Table of minimum direct gap, electron affinity and ionisation energy for films with (0001) faces

The table below lists the minimum direct gap, electron affinity and ionisation energy of 7 films with (0001) faces, all of which I calculated with PBE+D3(BJ) in VASP. Before these calculations I relaxed the crystal structures with a different method, PBE.

```
crystal,crystal structure,film,minimum direct gap (eV),electron affinity (eV),ionisation energy (eV)
SiO2(0001),P3_221,7.4 Å,3.458,5.025,8.45
Al2O3(0001),R-3c,6.6 Å,4.870,2.070,6.92
GeO2(0001),P3_121,9.6 Å,3.348,4.978,8.24
Ga2O3(0001),R-3c,6.8 Å,2.935,4.229,7.08
Ge3N4(0001),P6_3/m,6.2 Å,1.075,5.107,6.18
Na3P(0001),P6_3/mmc,8.8 Å,0.489,2.185,2.67
InCu3O2(0001),R-3m,6.5 Å,0.924,3.800,4.72
```

I see a general tendency for the ionisation energy to be higher in crystals whose minimum direct gap is larger. The ionisation energy of Al2O3(0001) is lower than that of GeO2(0001) (6.92 eV against 8.24 eV), even though Al2O3(0001) has the larger minimum direct gap (4.870 eV against 3.348 eV). Of the crystals listed, Al2O3(0001) has the largest minimum direct gap, 4.870 eV, and Na3P(0001) the smallest, 0.489 eV.